**Computed maximum atomic spin moment, density of states near the Fermi level and work function for a set of films with (001) faces**

Every value in the table below is a calculated one: SIESTA was used with AM05 to obtain the maximum atomic spin moment, density of states near the Fermi level and work function of 13 films with (001) faces. Keep in mind that a different method, PBEsol, was used to relax the crystal structures before these calculations were done.

```
crystal         crystal structure                     film  max. spin moment of an atom (μB)  DOS within 0.2 eV of the Fermi level (states/eV per atom)  work function (eV)
CoPt(001)                    Pmma                   13.7 Å                             1.919                                                        1.2                 5.3
CoRu(001)                       –   8 Å, Ru at the surface                             1.645                                                        1.7                 5.3
TiAu2(001)                 I4/mmm                    8.5 Å                             0.120                                                        1.2                 5.0
FeCo3(001)                   C2/c                    6.1 Å                             2.697                                                        1.0                 4.9
TiCr2S4(001)                 C2/m                    5.3 Å                             1.476                                                        0.8                 4.7
MnAs(001)                    Pnma                   11.9 Å                             2.832                                                        0.7                 4.6
GaMo4S8(001)                F-43m                    4.8 Å                             0.000                                                        0.4                 4.6
VPt4Si2Ge(001)                  –    7 Å, V at the surface                             2.285                                                        0.6                 4.4
MnSi(001)                   P2_13                    8.9 Å                             2.844                                                        0.6                 4.1
TiWMoSi6(001)                   –  10 Å, Ti at the surface                             0.264                                                        0.6                 4.0
Fe(001)                       bcc                    7.0 Å                             3.072                                                        1.2                 3.6
Al3Fe4(001)                     –  10 Å, Al at the surface                             2.038                                                        0.8                 3.4
Sr2VO4(001)                I4/mmm                    6.3 Å                             0.631                                                        0.4                 1.1
```

The maximum atomic spin moment ranges from 0.000 μB for GaMo4S8(001) up to 3.072 μB for Fe(001). If you compare the density of states near the Fermi level with the maximum atomic spin moment crystal by crystal, no clear trend appears. Averaged over the 3 crystals that contain titanium, the maximum atomic spin moment is 0.620 μB. For the remaining crystals the average is 1.996 μB.